## Table of bulk modulus and volume per atom for crystals of space group Im-3m

Using VASP 6.6.1 with PBEsol, we calculated the bulk modulus and volume per atom of 9 crystals of space group Im-3m. The table summarises these values.

| crystal | bulk modulus (GPa) | volume per atom (Å³) |
|---|---|---|
| LiMg7 | 34.65 | 21.9 |
| Y4In3Cu | 68.09 | 24.5 |
| TeSe3 | 75.33 | 23.9 |
| YSc3Ag4 | 86.42 | 20.3 |
| Sc4Cu3Ru | 112.35 | 16.4 |
| Zn3AlRh4 | 204.48 | 13.1 |
| Fe4Co3Ni | 219.86 | 10.9 |
| Al4Rh3Ir | 222.03 | 13.2 |
| Al4CoOs3 | 237.27 | 13.0 |

Crystals with a higher bulk modulus mostly have a smaller volume per atom, although this is a tendency rather than a strict rule. An exception appears with Y4In3Cu and LiMg7. The volume per atom of Y4In3Cu is larger (24.5 Å³, against 21.9 Å³ for LiMg7), even though Y4In3Cu has the higher bulk modulus (68.09 GPa, against 34.65 GPa). Al4CoOs3 has the highest bulk modulus of the table, 237.27 GPa. At the other end is LiMg7, with 34.65 GPa. If we separate out the 3 crystals that contain aluminium, their bulk modulus averages 221.26 GPa. For the rest, the average is 99.45 GPa.